## Effective hole mass and mean nearest-neighbour distance across crystals of space group P3m1 that contain sulfur

Below are the effective hole mass and mean nearest-neighbour distance of 11 crystals of space group P3m1 that contain sulfur, all computed with r2SCAN using GPAW.

| crystal | hole mass (mₑ) | mean nearest-neighbour distance (Å) |
|---|---|---|
| ZnHgSeS | 0.22 | 2.458 |
| Cd4Te2SeS | 0.26 | 2.673 |
| Zn5HgTe3S3 | 0.28 | 2.464 |
| ZnHgS2 | 0.31 | 2.386 |
| Zn4TeSeS2 | 0.33 | 2.388 |
| HgPtS2 | 0.46 | 2.652 |
| MgZnSeS | 0.46 | 2.429 |
| MgCd2Se2S | 0.58 | 2.743 |
| Zn5CdS6 | 0.62 | 2.341 |
| Cs2Ta2Se3S3 | 0.93 | 2.658 |
| CaBeSeS | 1.21 | 2.359 |

MgCd2Se2S has the largest mean nearest-neighbour distance in the table, 2.743 Å, and Zn5CdS6 the smallest mean nearest-neighbour distance, 2.341 Å. The mean nearest-neighbour distance says little about the effective hole mass in this set of crystals. Compare Cd4Te2SeS and Cs2Ta2Se3S3: nearly equal mean nearest-neighbour distance (2.673 Å, 2.658 Å), clearly different effective hole mass (0.26 mₑ, 0.93 mₑ). These calculations say nothing about whether each crystal can be made, and some of them have only been proposed on paper.